# Calculated values for crystals of space group Cmc2_1 that contain arsenic: volume per atom and lattice parameter c

Here we turn to 7 crystals of space group Cmc2_1 that contain arsenic. Their volume per atom and lattice parameter c, as listed in the table, come from calculations with PBE performed in GPAW. Volumes from PBE tend to be slightly larger than measured ones, which makes the densities slightly too low.

```
crystal	volume per atom (Å³)	c (Å)
CdPb2As2	28.6	7.789
Al3SbAs2	25.6	6.833
Al2InAs3	25.3	6.809
Al2GaAs3	23.7	6.668
TaMo3As4	16.8	6.079
SiAs2O5	15.4	5.400
NiAs	14.5	5.047
```

No crystal in the table exceeds CdPb2As2 in lattice parameter c (7.789 Å), and none falls below NiAs (5.047 Å). Without a single exception, the order of the crystals by volume per atom matches their order by lattice parameter c.